## Longitudinal speed of sound, transverse speed of sound and elastic constant C11 for a set of crystals of space group F-43m

The following table gathers calculated longitudinal speed of sound, transverse speed of sound and elastic constant C11 for 11 crystals of space group F-43m. The calculations were performed in MACE at the MACE-MPA-0 level.

| crystal | longitudinal speed of sound (km/s) | transverse speed of sound (km/s) | C11 (GPa) |
|---|---|---|---|
| Al4FeHgS8 | 5.8 | 2.93 | 108.2 |
| BaSrTiNbO6 | 7.0 | 3.94 | 288.4 |
| TiNiWMo | 5.2 | 2.40 | 272.7 |
| Mg4HfSiO8 | 7.1 | 3.81 | 224.4 |
| Li2InNi | 4.2 | 2.32 | 73.5 |
| YTaW4 | 4.6 | 2.19 | 303.5 |
| ZnAl5O8 | 9.1 | 4.93 | 287.8 |
| Si8Ge7C | 5.5 | 3.09 | 100.7 |
| MgZnIn4O8 | 5.8 | 3.01 | 183.8 |
| MgTi4CdO8 | 6.6 | 2.77 | 197.6 |
| Fe2CoGe | 6.0 | 3.04 | 258.9 |

A higher transverse speed of sound tends to accompany a higher longitudinal speed of sound in this table. Compare Si8Ge7C with MgTi4CdO8. With 3.09 km/s against 2.77 km/s, Si8Ge7C has a higher transverse speed of sound, yet its longitudinal speed of sound of 5.5 km/s is lower than the 6.6 km/s of MgTi4CdO8. At 4.93 km/s, the transverse speed of sound of ZnAl5O8 is the highest in the table, whereas that of YTaW4, at 2.19 km/s, is the lowest. Those crystals that contain oxygen, 5 in number, average 3.69 km/s in transverse speed of sound, whereas the rest average 2.66 km/s.